Here we have 16 crystals that contain oxygen, and for each one the table lists the net spin moment per atom and degree of spin polarisation near the Fermi level, which we calculated with SCAN in VASP 6.6.1. Before these calculations, the crystal structures had already been relaxed with PBEsol.

| crystal | structure | net moment per atom (μB) | degree of spin polarisation (%) |
|---|---|---|---|
| MoO2 | rutile | 0.667 | 100 |
| TiRuPb2O6 | I4/m | 0.200 | 100 |
| Sr2CdOsO6 | Fm-3m | 0.200 | 100 |
| HfVO4 | R-3m | 0.167 | 100 |
| KVO2 | P4/mmm | 0.500 | 100 |
| MoO2 | P4_2/mnm | 0.667 | 100 |
| Mn3CuO4 | R-3m | 1.750 | 100 |
| VPbO3 | cubic perovskite | 0.200 | 100 |
| ReWPb2O6 | Fm-3m | 0.106 | 82 |
| GdV2PbO5 | P4/mmm | 1.134 | 81 |
| TiTaO4 | Cmmm | 0.133 | 71 |
| La2NiO4 | I4/mmm | 0.165 | 67 |
| Ba2NbFeO6 | P4/mmm | 0.475 | 47 |
| LaFe2SbO6 | R32 | 0.894 | 34 |
| LaFeO3 | R-3c | 0.834 | 34 |
| Ti3VO6 | Pm | 0.037 | 30 |

The net spin moment per atom spans from 0.037 μB for Ti3VO6 up to 1.750 μB for Mn3CuO4. If you try to match net spin moment per atom against degree of spin polarisation near the Fermi level, nothing systematic comes out here.

Whether all of these crystals can be made is a separate question that calculations of this kind do not answer, since some exist only on paper.